**Crystals that contain chlorine, with mean nearest-neighbour distance and formation energy**

The table lists mean nearest-neighbour distance and formation energy for 13 crystals that contain chlorine. All values were calculated with PET-OMat-S in UPET 0.3.1.

| crystal | structure | mean nearest-neighbour distance (Å) | formation energy (eV/atom) |
|---|---|---|---|
| SrCl2 | fluorite | 3.051 | -2.677 |
| CsNaCl2 | Cmcm | 2.952 | -2.014 |
| SrCaAsCl | Pmmm | 2.919 | -1.654 |
| K4NaAgCl6 | Cmmm | 2.900 | -1.789 |
| Bi3Sb4Cl3 | C2/m | 2.857 | -0.212 |
| CdSnPbCl6 | P312 | 2.742 | -1.229 |
| KTiAsCl2 | P-6m2 | 2.606 | -1.301 |
| Ag2PtCl6 | Fm-3m | 2.553 | -0.503 |
| Cu3BrCl2 | Immm | 2.530 | -0.293 |
| GaCuAsCl | I2_12_12_1 | 2.407 | -0.320 |
| LiNbNCl | P-6m2 | 2.350 | -0.789 |
| Na2SbH2Cl | Pm | 2.271 | -0.554 |
| Au4BN2Cl | P4/mmm | 2.028 | 0.464 |

Where the mean nearest-neighbour distance is larger, the formation energy is usually lower. Against this trend, the formation energy of Bi3Sb4Cl3 (-0.212 eV/atom) is higher than that of LiNbNCl (-0.789 eV/atom), even though the mean nearest-neighbour distance of Bi3Sb4Cl3 (2.857 Å) is larger than that of LiNbNCl (2.350 Å). One more exception concerns Cu3BrCl2 and Na2SbH2Cl. The mean nearest-neighbour distance is larger for Cu3BrCl2 (2.530 Å) than for Na2SbH2Cl (2.271 Å), while the formation energy of Cu3BrCl2 (-0.293 eV/atom) is higher than that of Na2SbH2Cl (-0.554 eV/atom). The formation energy ranges from -2.677 eV/atom for SrCl2 to 0.464 eV/atom for Au4BN2Cl.